### A look at maximum gap near the Fermi level and defect formation energy across point defects in crystals that contain titanium

So what's in the table: 10 point defects in crystals that contain titanium, with maximum gap near the Fermi level and defect formation energy for each, worked out using PBE in Quantum ESPRESSO.

| crystal | crystal structure | defect | max. gap near the Fermi level (eV) | defect formation energy (eV) |
|---|---|---|---|---|
| HfTiS4 | Pc | Hf vacancy, cell of 23 atoms | 0.636 | 6.9 |
| HfTiO4 | P-42_1m | O interstitial, cell of 25 atoms | 2.612 | 1.5 |
| BaSrHfTiO6 | F-43m | Ba vacancy, cell of 39 atoms | 2.643 | 8.2 |
| HfTi3O8 | P-4m2 | Ti vacancy (site 2 of 2), cell of 47 atoms | 2.011 | 15.2 |
| La2TiBiO6 | R3 | La vacancy (site 2 of 2), cell of 29 atoms | 2.265 | 4.0 |
| Ti2MnNiO6 | R3 | Mn-on-Ni antisite, cell of 40 atoms | 0.405 | −1.8 |
| TiZn2O4 | P4_122 | Ti vacancy, cell of 27 atoms | 1.941 | 13.2 |
| TiSnPb2O6 | Pmm2 | O vacancy (site 1 of 5), cell of 29 atoms | 1.456 | 4.4 |
| KLaTi2O6 | Amm2 | Ti vacancy (site 2 of 2), cell of 29 atoms | 1.693 | 14.2 |
| TiMnO3 | R-3 | Mn-on-Ti antisite, cell of 40 atoms | 0.791 | 4.1 |

Between maximum gap near the Fermi level and defect formation energy there's no clear relation in this table. Of all the crystals listed, the Ba vacancy in BaSrHfTiO6 comes out with the largest maximum gap near the Fermi level, 2.643 eV, while the Mn-on-Ni antisite in Ti2MnNiO6 has the smallest, 0.405 eV. The defect energies are for neutral defects, with atoms exchanged with the pure elements.